Summary of calculated density and volume per atom in crystals of space group P-3m1 that contain selenium

Here we summarize r2SCAN+D3(BJ) calculations in VASP 6.6.1 of the density and volume per atom for 9 crystals of space group P-3m1 that contain selenium. The mean atomic mass is included for reference and follows from the formula, not from any calculation.

```json
[
  {"crystal": "Bi4TeSe", "mean atomic mass (u)": 173.7, "density (g/cm³)": 8.88, "volume per atom (Å³)": 32.474},
  {"crystal": "MoSeS", "mean atomic mass (u)": 69.0, "density (g/cm³)": 5.99, "volume per atom (Å³)": 19.126},
  {"crystal": "Ga4Te3Se", "mean atomic mass (u)": 92.6, "density (g/cm³)": 5.31, "volume per atom (Å³)": 28.949},
  {"crystal": "HfTeSe", "mean atomic mass (u)": 128.4, "density (g/cm³)": 7.63, "volume per atom (Å³)": 27.931},
  {"crystal": "W2SeS3", "mean atomic mass (u)": 90.5, "density (g/cm³)": 8.09, "volume per atom (Å³)": 18.575},
  {"crystal": "HfSnSe4", "mean atomic mass (u)": 102.2, "density (g/cm³)": 6.59, "volume per atom (Å³)": 25.733},
  {"crystal": "Lu2SeO2", "mean atomic mass (u)": 92.2, "density (g/cm³)": 9.74, "volume per atom (Å³)": 15.720},
  {"crystal": "Nd2SeO2", "mean atomic mass (u)": 79.9, "density (g/cm³)": 6.97, "volume per atom (Å³)": 19.030},
  {"crystal": "HfTiSe4", "mean atomic mass (u)": 90.4, "density (g/cm³)": 6.39, "volume per atom (Å³)": 23.499}
]
```

On the whole, a higher mean atomic mass goes with a larger volume per atom, but not in every case. Compare Lu2SeO2 and MoSeS. The mean atomic mass is higher for Lu2SeO2 (92.2 u against 69.0 u), but the volume per atom of Lu2SeO2 is smaller (15.720 Å³ against 19.126 Å³), contrary to the trend.